Here we collect 6 crystals that contain vanadium. For each, the volume per atom and density of states near the Fermi level were calculated with r2SCAN, using the unnamed code.

| crystal | structure | volume per atom (Å³) | DOS within 0.2 eV of the Fermi level (states/eV per atom) |
|---|---|---|---|
| Ta2NbVC2 | P3m1 | 13.2 | 0.31 |
| VAl2Ge | P4/mmm | 14.8 | 0.51 |
| VSi2 | P6_422 | 12.5 | 0.54 |
| Ta2VRu2N5 | P-6m2 | 10.2 | 0.62 |
| VSi3 | I4/mmm | 12.6 | 0.69 |
| Nb2V3Mo | R-3m | 15.6 | 0.71 |

We find no clear connection between the volume per atom and the density of states near the Fermi level in these crystals. For the density of states near the Fermi level, the two extremes are Nb2V3Mo, at 0.71 states/eV per atom, and Ta2NbVC2, at 0.31 states/eV per atom.